Results for crystals of space group P4/mmm: minimum direct gaps

For 14 crystals of space group P4/mmm, the minimum direct gaps were computed at the PBEsol level in SIESTA and are listed here. Before these calculations, all structures had already been relaxed with r2SCAN. The mean atomic mass in the table was taken from the formula, not calculated.

```
crystal	mean atomic mass (u)	minimum direct gap (eV)
NaLaHf2O6	61.5	3.69
Ca2ZrHfO6	44.6	3.67
BaHf2PbO6	79.8	3.52
Ba2ZrHfO6	64.0	3.39
Sr3Hf2SnO9	58.8	3.19
HfAl2PbO6	53.6	3.00
ZrAl2PbO6	44.8	2.61
KZr2BiO6	52.7	2.52
BaHfAl2O6	46.6	2.47
NaLaSn2O6	49.5	1.97
CsLaNb2O7	51.8	1.76
TiAl2PbO6	40.5	1.00
Ba2ScNbO6	50.9	0.67
CsRbSn2Br6	93.5	0.42
```

We found no clear connection between the mean atomic mass and the minimum direct gap of these crystals. The minimum direct gap was largest for NaLaHf2O6 (3.69 eV) and smallest for CsRbSn2Br6 (0.42 eV). The 7 crystals that contain hafnium had a mean minimum direct gap of 3.28 eV, the others one of 1.56 eV.

The calculations did not establish that every crystal here can be made. Several are so far only on paper.